### Volume per atom and formation energy of crystals of two elements from calculation

This table holds calculated values, not measured ones: the volume per atom and formation energy of 14 crystals of two elements, obtained with PET-MAD-S 1.6 in UPET. The mean atomic mass is given by the formula and does not depend on the calculations.

| crystal | volume per atom (Å³) | mean atomic mass (u) | formation energy (eV/atom) |
|---|---|---|---|
| In4Cu (Ccce) | 23.2 | 104.6 | -0.0217 |
| PdSe (NiAs type) | 18.5 | 92.7 | -0.2955 |
| TiB (Pnma) | 10.6 | 29.3 | -0.9234 |
| Ag4Te3 (R-3m) | 24.9 | 116.3 | -0.0166 |
| BP (wurtzite) | 11.7 | 20.9 | -0.4752 |
| AlB2 (P6/mmm) | 8.4 | 16.2 | -0.0392 |
| PtBi2 (CdI2 type) | 27.4 | 204.3 | -0.2131 |
| TaW (Cmm2) | 16.9 | 182.4 | -0.0420 |
| Cu3Pt2 (R-3m) | 13.3 | 116.2 | -0.0466 |
| V3Bi2 (R-3m) | 19.4 | 114.2 | 0.1212 |
| In2Bi (P-6m2) | 28.7 | 146.2 | 0.0517 |
| ZnCl2 (Pnnm) | 20.9 | 45.4 | -1.3117 |
| SiGe2 (Pm) | 21.9 | 57.8 | 0.0044 |
| AgMo3 (P2/m) | 16.0 | 98.9 | 0.4450 |

- As a tendency, the volume per atom and the mean atomic mass rise together in this table.
- In4Cu and TaW go against this: with 23.2 Å³ against 16.9 Å³, In4Cu has the larger volume per atom, while its mean atomic mass (104.6 u) is lower than that of TaW (182.4 u).
- The volume per atom ranges from 8.4 Å³ for AlB2 to 28.7 Å³ for In2Bi.